Below are 10 point defects in crystals that contain gallium with their maximum gap near the Fermi level and defect formation energy, as calculated in Quantum ESPRESSO 7.5 with PBE.

<table>
<tr><th>crystal</th><th>crystal structure</th><th>defect</th><th>max. gap near the Fermi level (eV)</th><th>defect formation energy (eV)</th></tr>
<tr><td>GaInN2</td><td>P3m1</td><td>N vacancy (site 1 of 6), cell of 35 atoms</td><td>0.6</td><td>2.255</td></tr>
<tr><td>ScGa3O6</td><td>P-3m1</td><td>O vacancy (next to 1 Ga and 3 Sc), cell of 29 atoms</td><td>1.2</td><td>4.837</td></tr>
<tr><td>AlGa4P5</td><td>Imm2</td><td>Al-on-P antisite (next to 4 Ga), cell of 30 atoms</td><td>0.9</td><td>3.046</td></tr>
<tr><td>GaInP2</td><td>P-4m2</td><td>F interstitial, cell of 33 atoms</td><td>0.8</td><td>-1.041</td></tr>
<tr><td>GaCuSeS</td><td>I2_12_12_1</td><td>S-on-Se antisite, cell of 32 atoms</td><td>0.3</td><td>-0.183</td></tr>
<tr><td>ScGaN2</td><td>R-3m</td><td>N vacancy, cell of 27 atoms</td><td>0.8</td><td>3.068</td></tr>
<tr><td>Al2Ga4Sb3P3</td><td>P-4m2</td><td>Ga vacancy (site 2 of 2), cell of 23 atoms</td><td>0.3</td><td>2.374</td></tr>
<tr><td>Al2GaInO6</td><td>R3</td><td>In-on-Al antisite (site 1 of 2), cell of 40 atoms</td><td>2.9</td><td>4.210</td></tr>
<tr><td>GaIn5N6</td><td>P3m1</td><td>N vacancy (site 1 of 6), cell of 35 atoms</td><td>0.2</td><td>1.583</td></tr>
<tr><td>Al2GaIn3N6</td><td>P3m1</td><td>N vacancy (next to 1 Al and 3 In), cell of 35 atoms</td><td>0.6</td><td>1.588</td></tr>
</table>

On the whole, the defect formation energy and the maximum gap near the Fermi level go up together: a higher defect formation energy tends to come with a larger maximum gap near the Fermi level. The Ga vacancy in Al2Ga4Sb3P3 and the F interstitial in GaInP2 do not follow this. The defect formation energy of the Ga vacancy in Al2Ga4Sb3P3 is higher (2.374 eV versus -1.041 eV), but its maximum gap near the Fermi level of 0.3 eV is smaller than the 0.8 eV of the F interstitial in GaInP2. For the defect energies, atoms are exchanged with the pure elements, and the defects carry no charge.